Listed here are 9 crystals that contain bismuth with their band gaps. The values were calculated with vdW-DF-cx, using VASP 6.6.1. The crystal structures had previously been relaxed with PBE+D3(BJ). The column of mean atomic mass is fixed by the formula of each crystal and is not a computed result.

| crystal | structure | band gap (eV) | mean atomic mass (u) |
|---|---|---|---|
| InBi2SbS6 | Cm | 0.79 | 84.7 |
| InBi2SbTe4S2 | Pm | 0.33 | 122.9 |
| Bi2Te3 | R-3m | 0.22 | 160.2 |
| BiSbS3 | Cm | 0.56 | 85.4 |
| VBiC2 | P3m1 | 0.00 | 71.0 |
| CuBiSe2 | Pmmn | 0.00 | 107.6 |
| BiBr3 | P-31m | 2.56 | 112.2 |
| Sc2BiSbTe2Se4 | Cm | 0.39 | 99.2 |
| TaBi2SbCl2 | P-6m2 | 0.00 | 131.9 |

The values give no sign of a systematic link between the band gap and the mean atomic mass.